# Volume per atom, density and lattice parameter b across crystals of space group P2_1/m that contain tin

Below are volume per atom, density and lattice parameter b of 6 crystals of space group P2_1/m that contain tin, calculated with LDA using VASP 6.6.1. Mean atomic mass comes straight from the formula, not from the calculations.

\begin{tabular}{lrrrr}
\hline
crystal & mean atomic mass (u) & volume per atom (Å³) & density (g/cm³) & b (Å) \\
\hline
Si5Sn & 43.19 & 21.9 & 3.28 & 3.95 \\
GeSn2N4 & 52.30 & 14.8 & 5.85 & 3.29 \\
Si7Sn & 39.41 & 21.2 & 3.09 & 3.86 \\
SiGeSnN4 & 39.35 & 12.8 & 5.11 & 3.10 \\
CuAg2Sn & 99.50 & 16.2 & 10.18 & 4.49 \\
HfSnO4 & 60.20 & 11.1 & 8.99 & 3.42 \\
\hline
\end{tabular}

A larger lattice parameter b usually goes with a larger volume per atom. An exception: CuAg2Sn has a larger lattice parameter b than Si5Sn (4.49 Å, 3.95 Å), and still its volume per atom is smaller (16.2 Å³, 21.9 Å³).